The table covers 12 crystals of three elements. Its columns give the maximum atomic spin moments, computed with PBE in FLEUR MaX-R8.1. Before these calculations, each crystal structure had been relaxed with PBEsol. Mean atomic mass comes from the chemical formula alone. No calculation was needed for it.

<table>
<tr><th>crystal</th><th>mean atomic mass (u)</th><th>max. spin moment of an atom (μB)</th></tr>
<tr><td>MnCoB2 (Pmc2_1)</td><td>34</td><td>1.6</td></tr>
<tr><td>FeCoB2 (P2_1/m)</td><td>34</td><td>1.0</td></tr>
<tr><td>MnCuO2 (C2/m)</td><td>38</td><td>3.5</td></tr>
<tr><td>FeCoB (Fmmm)</td><td>42</td><td>1.8</td></tr>
<tr><td>MnFe2Co (Imma)</td><td>56</td><td>2.5</td></tr>
<tr><td>Fe2CoNi5 (Pmmm)</td><td>58</td><td>2.8</td></tr>
<tr><td>FeCoNi2 (R3m)</td><td>58</td><td>2.8</td></tr>
<tr><td>FeNi6Cu (Cmmm)</td><td>59</td><td>2.8</td></tr>
<tr><td>Fe3Co2Cu7 (P-4m2)</td><td>61</td><td>2.6</td></tr>
<tr><td>FeCo2Ge (Heusler)</td><td>62</td><td>2.8</td></tr>
<tr><td>MgMnTe2 (P-4m2)</td><td>84</td><td>4.4</td></tr>
<tr><td>Fe7Pd6Pt (P4/mmm)</td><td>87</td><td>3.0</td></tr>
</table>

The maximum atomic spin moment ranges from 1.0 μB for FeCoB2 to 4.4 μB for MgMnTe2. Compare the maximum atomic spin moment with the mean atomic mass. In most cases the crystal whose maximum atomic spin moment is larger also has the higher mean atomic mass.

MnCuO2 is an exception. Its maximum atomic spin moment is larger than that of Fe3Co2Cu7 (3.5 μB against 2.6 μB). Yet its mean atomic mass is lower: 38 u against 61 u. Split the table in two. The 3 crystals that contain boron have a mean maximum atomic spin moment of 1.5 μB. The others have a mean of 3.0 μB.